Density, volume per atom and formation energy of crystals that contain selenium

Here we have calculated the density, volume per atom and formation energy for 15 crystals that contain selenium, using PET-OMAD-S as the method and UPET 0.3.1 as the program, and collected the results in a table. We should keep in mind that the mean atomic mass is fixed by the formula and is therefore not a calculated result.

| crystal | structure | density (g/cm³) | mean atomic mass (u) | volume per atom (Å³) | formation energy (eV/atom) |
|---|---|---|---|---|---|
| CdHg3Te2Se2 | Pm | 7.417 | 140.9 | 31.5 | −0.232 |
| Cd6Te3Se2S | P3m1 | 5.657 | 103.9 | 30.5 | −0.455 |
| Pb6Se5S | Cm | 6.737 | 139.2 | 34.3 | −0.407 |
| Ca2Ge2Te3Se3 | Cm | 5.088 | 84.5 | 27.6 | −0.675 |
| Cd4SeS3 | Amm2 | 5.076 | 78.1 | 25.6 | −0.611 |
| LiAlSe2 | I-42d | 3.480 | 48.0 | 22.9 | −1.054 |
| SnPb2Te2Se | P-3m1 | 7.765 | 144.5 | 30.9 | −0.396 |
| LaGaSe3 | Imma | 5.961 | 89.1 | 24.8 | −1.026 |
| In3SbTe5Se | Cm | 6.714 | 118.3 | 29.3 | −0.245 |
| Li2HgSiSe4 | Ama2 | 4.857 | 69.8 | 23.9 | −0.711 |
| Hg5Se2S3 | I-4m2 | 7.824 | 125.7 | 26.7 | −0.190 |
| MgZnSe2 | P4/mmm | 5.329 | 61.9 | 19.3 | −0.827 |
| Sc2GeTe2Se2 | Imm2 | 5.372 | 82.2 | 25.4 | −0.989 |
| Be2TeSe | I-42d | 4.816 | 56.1 | 19.4 | −0.558 |
| Zn5Te4Se | R3m | 5.663 | 91.6 | 26.9 | −0.442 |

Reading down the column, we find that the volume per atom is largest for Pb6Se5S, at 34.3 Å³, and smallest for MgZnSe2, at 19.3 Å³. As a rule of thumb for this table, a larger volume per atom mostly comes with a higher mean atomic mass, even if not every pair of crystals follows it. We should not expect the rule to hold for every pair. For Cd6Te3Se2S and Hg5Se2S3, the volume per atom values are 30.5 Å³ and 26.7 Å³, so Cd6Te3Se2S has the larger one, but the mean atomic mass values are 103.9 u and 125.7 u, and the mean atomic mass of Cd6Te3Se2S is lower.